This section reports calculated elastic constant C11, Poisson's ratio and elastic constant C12 for 8 crystals of two elements. All values were obtained with PBE as implemented in the unnamed plane-wave code.

| crystal | structure | C11 (GPa) | Poisson's ratio | C12 (GPa) |
|---|---|---|---|---|
| TlPb | R-3m | 48.63 | 0.3849 | 28 |
| Ge3P4 | P6_3/m | 69.73 | 0.3372 | 37 |
| EuO | rock salt | 198.17 | 0.2314 | 46 |
| HgF2 | fluorite | 134.95 | 0.4447 | 61 |
| WSi2 | P6_422 | 423.47 | 0.2259 | 79 |
| CdO | rock salt | 180.38 | 0.3429 | 100 |
| ZnO | P6_3mc | 188.42 | 0.3555 | 111 |
| Ge2B13 | R-3m | 354.89 | 0.2158 | 117 |

At the two ends of the range in Poisson's ratio are Ge2B13, with 0.2158, and HgF2, with 0.4447. A higher Poisson's ratio mostly goes together with a lower elastic constant C11 in this table. One departure from the trend concerns ZnO and Ge3P4. With a Poisson's ratio of 0.3555, ZnO lies above Ge3P4 at 0.3372, but its elastic constant C11, 188.42 GPa, is higher than that of Ge3P4, 69.73 GPa.